**On the density of states near the Fermi level and work function of films that contain vanadium**

The table below lists the density of states near the Fermi level and work function of 12 films that contain vanadium, as they were calculated with LDA in Quantum ESPRESSO. Before these calculations, the structures had been relaxed with a different method, PBE.

| crystal | crystal structure | film | DOS within 0.2 eV of the Fermi level (states/eV per atom) | work function (eV) |
|---|---|---|---|---|
| V2SeO3(100) | – | 9 Å, Se at the surface | 0.50 | 5.39 |
| VMoN2(10-10) | P-3m1 | 7.3 Å | 0.66 | 4.81 |
| V2Ni3H5(001) | – | 9 Å, V at the surface | 0.68 | 4.51 |
| V2BC(110) | – | 8 Å, V at the surface | 0.44 | 4.89 |
| TiVBC(110) | – | 8 Å, Ti at the surface | 0.34 | 4.92 |
| V2SO3(100) | – | 9 Å, S at the surface | 0.51 | 6.05 |
| VCrBC(110) | – | 8 Å, Cr at the surface | 0.71 | 5.12 |
| VB2(11-20) | – | 8 Å, V at the surface | 0.36 | 5.49 |
| NbVBC(110) | – | 8 Å, Nb at the surface | 0.38 | 4.43 |
| Ta2V3B10(11-20) | – | 8 Å, Ta at the surface | 0.26 | 4.91 |
| VO2(100) | – | 9 Å, O at the surface | 0.53 | 6.08 |
| VN(10-10) | NiAs type | 9.5 Å | 0.62 | 4.61 |

No clear relation between the work function and the density of states near the Fermi level appeared in this table. Among the crystals of the table, VO2(100) had the largest work function, at 6.08 eV, and NbVBC(110) the smallest, at 4.43 eV.